## Results for crystals with the rock-salt structure: Poisson's ratio, mean nearest-neighbour distance and Debye temperature

The table lists the Poisson's ratio, mean nearest-neighbour distance and Debye temperature of 19 crystals with the rock-salt structure, calculated with r2SCAN in VASP 6.6.1.

```
crystal	Poisson's ratio	mean nearest-neighbour distance (Å)	elastic Debye temperature (K)
AgI	0.3619	3.0615	145.10
NaI	0.2611	3.2188	157.70
HgS	0.4044	2.7644	160.24
CsF	0.3187	3.0069	169.85
RbH	0.2060	3.0044	198.66
NdSe	0.3612	3.0082	233.54
PbO	0.3210	2.6096	252.06
SnSe	0.2515	3.0078	253.07
SnO	0.3910	2.5291	253.39
InAs	0.3049	2.8424	255.20
MgTe	0.2237	2.9723	295.94
KH	0.1949	2.8302	321.02
LaP	0.2404	3.0330	335.51
CoSe	0.3107	2.4560	366.62
InC	0.3037	2.3982	401.96
ScP	0.2214	2.6618	566.84
AlP	0.2842	2.5211	566.84
GaN	0.2249	2.1120	729.66
VC	0.2130	2.0743	995.08
```

A higher Debye temperature is, for the most part, accompanied by a smaller mean nearest-neighbour distance. LaP and HgS go against this tendency: LaP has the higher Debye temperature of the two (335.51 K against 160.24 K), yet its mean nearest-neighbour distance, 3.0330 Å, is larger than that of HgS, 2.7644 Å. With 3.2188 Å, NaI has the largest mean nearest-neighbour distance of all, while the mean nearest-neighbour distance of VC, 2.0743 Å, is the smallest in the table.